Using VASP 6.6.1 with r2SCAN, the mean nearest-neighbour distance, density and band gap were calculated for 13 crystals of space group Pm that contain arsenic, and the table below presents them side by side. While the other values are calculated, the mean atomic mass simply follows from the chemical formula of each crystal. Calculations like these leave open whether every crystal listed here can be made. Some of them exist only on paper.

| crystal | mean nearest-neighbour distance (Å) | mean atomic mass (u) | density (g/cm³) | band gap (eV) |
|---|---|---|---|---|
| Al3GaSb3As | 2.57 | 74 | 4.44 | 0.866 |
| Sc3B5As8 | 2.12 | 49 | 4.62 | 0.000 |
| Na2AsPH8O10 | 1.28 | 15 | 2.46 | 5.045 |
| Ga6Sb2AsP3 | 2.42 | 69 | 4.93 | 0.517 |
| Al5InSb2As4 | 2.51 | 66 | 4.24 | 1.003 |
| AlGa2As2P | 2.40 | 58 | 4.38 | 1.652 |
| Al3InAs3P | 2.44 | 56 | 3.99 | 1.536 |
| B2AsP | 1.99 | 32 | 4.18 | 1.274 |
| In6SbAs4P | 2.63 | 95 | 5.43 | 0.000 |
| In3AgSbAsSe2 | 2.66 | 101 | 5.59 | 0.000 |
| Al5InAs5P | 2.44 | 55 | 3.89 | 1.506 |
| Ga2AsP | 2.38 | 61 | 4.75 | 1.574 |
| Al2AsP | 2.39 | 40 | 3.07 | 1.697 |

The table suggests that the mean atomic mass follows the mean nearest-neighbour distance in the same direction, so that a larger mean nearest-neighbour distance generally goes along with a higher mean atomic mass. Al5InAs5P and Ga2AsP run against this tendency. Al5InAs5P has the larger mean nearest-neighbour distance (2.44 Å against 2.38 Å), while its mean atomic mass of 55 u is lower than the 61 u of Ga2AsP.

Of all the crystals in the table, In3AgSbAsSe2 has the largest mean nearest-neighbour distance, at 2.66 Å, whereas Na2AsPH8O10 has the smallest mean nearest-neighbour distance, at 1.28 Å. The sequence B2AsP 1.99 Å, Al2AsP 2.39 Å, Ga2AsP 2.38 Å replaces a single element by the next one down its group, but the mean nearest-neighbour distance does not change in one direction all the way.